### Crystals that contain silver: longitudinal speed of sound, Poisson's ratio, bulk modulus and volume per atom

Calculated with PBEsol in VASP, the longitudinal speed of sound, Poisson's ratio, bulk modulus and volume per atom of 11 crystals that contain silver are collected in the table below.

\begin{tabular}{lrrrr}
\hline
crystal & longitudinal speed of sound (km/s) & Poisson's ratio & bulk modulus (GPa) & volume per atom (Å³) \\
\hline
Li3AgBr4 (Pm-3m) & 3.58 & 0.309 & 35.48 & 21.19 \\
YAg (CsCl type) & 4.01 & 0.329 & 75.59 & 22.96 \\
LiAgS (half-Heusler) & 4.39 & 0.335 & 61.50 & 17.10 \\
NiAgIr2 (P4/mmm) & 4.84 & 0.337 & 260.60 & 13.80 \\
KAgBr2 (P4/mmm) & 3.01 & 0.341 & 28.07 & 27.97 \\
InAgTeSe (I2\_12\_12\_1) & 3.36 & 0.367 & 48.20 & 30.07 \\
NbAg (Cmmm) & 4.70 & 0.367 & 156.71 & 16.91 \\
InAgSn (P3m1) & 3.14 & 0.379 & 60.86 & 22.62 \\
CuAgI2 (P-4m2) & 3.03 & 0.385 & 40.94 & 29.66 \\
InAg2Au (P3m1) & 3.41 & 0.389 & 106.55 & 18.11 \\
CuAg2Sn (I-4m2) & 3.76 & 0.394 & 106.28 & 16.81 \\
\hline
\end{tabular}

- Crystals with a higher longitudinal speed of sound mostly have a smaller volume per atom.
- An exception is YAg against InAg2Au: YAg has the higher longitudinal speed of sound of the two (4.01 km/s against 3.41 km/s), yet its volume per atom of 22.96 Å³ is larger than that of InAg2Au (18.11 Å³).
- Another exception is LiAgS compared with CuAg2Sn. Although the longitudinal speed of sound of LiAgS is higher (4.39 km/s versus 3.76 km/s), its volume per atom (17.10 Å³) is larger than that of CuAg2Sn (16.81 Å³).
- Nearly equal in longitudinal speed of sound, at 3.36 km/s and 3.41 km/s, InAgTeSe and InAg2Au still differ clearly in volume per atom, at 30.07 Å³ and 18.11 Å³.